Listed here are 11 films that contain nickel together with their density of states near the Fermi level and work function. The calculations used vdW-DF-C09 as implemented in SIESTA. Geometries come from a prior relaxation with PBE.

```
crystal,crystal structure,film,DOS within 0.2 eV of the Fermi level (states/eV per atom),work function (eV)
NiSi(100),Pnma,13.0 Å,0.443,4.83
CoNiSi2(100),Pmn2_1,7.9 Å,0.481,4.53
FeNi3(111),Cu3Au type,4.1 Å,1.235,5.00
Fe2Co2Ni(001),C2/m,5.5 Å,1.432,3.95
GaNi2Bi(100),Pmn2_1,8.1 Å,0.688,4.28
NiIrSi2(100),Pmn2_1,5.2 Å,0.435,4.77
FeNi(11-20),WC type,8.8 Å,1.027,4.08
MnFeNi4Si2(110),–,"8 Å, Fe at the surface",0.852,4.69
Al3Ni2(10-10),P-3m1,10.5 Å,0.420,4.40
MnNi2Si(110),–,"8 Å, Mn at the surface",0.600,4.57
CoNiAs2(11-20),P-3m1,7.2 Å,0.634,4.92
```

The work function and the density of states near the Fermi level of these crystals vary independently, as far as the table shows.